The numbers below are calculated, not measured: elastic constant C33, c-axis phonon-limited resistivity at 300 K, Young's modulus and maximum zone-centre phonon frequency without LO shift for 8 crystals that contain aluminium, obtained with PBEsol in the unnamed plane-wave code.

```
crystal     structure  C33 (GPa)  c-axis phonon-limited resistivity at 300 K (μΩ cm)  Young's modulus (GPa)  max. phonon at Γ, no LO shift (cm⁻¹)
Al4Ni5Cu       P4/mmm     234.26                                                8.96                 160.72                                369.14
Al3NiCuIr        P4mm     246.82                                               16.80                 234.98                                404.55
Zr4AlSiN2       P-6m2     269.07                                               55.27                 243.69                                532.64
ZrAlWC          P-6m2     285.63                                              114.81                 269.53                                656.64
Ti3TaAl2N2       P3m1     322.37                                               64.49                 300.00                                609.63
AlWMoC           P3m1     424.09                                               78.55                 307.70                                672.76
TaAlMoC        P6_3mc     334.72                                               47.20                 324.61                                667.28
Al2W5Mo         P-4m2     512.09                                               21.25                 371.80                                356.30
```

The maximum zone-centre phonon frequency without LO shift ranges from 356.30 cm⁻¹ for Al2W5Mo up to 672.76 cm⁻¹ for AlWMoC. As a rough rule, crystals with a higher c-axis phonon-limited resistivity at 300 K here also tend to have a higher maximum zone-centre phonon frequency without LO shift, though not in every case. Compare Ti3TaAl2N2 with TaAlMoC. Although Ti3TaAl2N2 has the higher c-axis phonon-limited resistivity at 300 K, 64.49 μΩ cm against 47.20 μΩ cm, its maximum zone-centre phonon frequency without LO shift of 609.63 cm⁻¹ is lower than that of TaAlMoC, 667.28 cm⁻¹.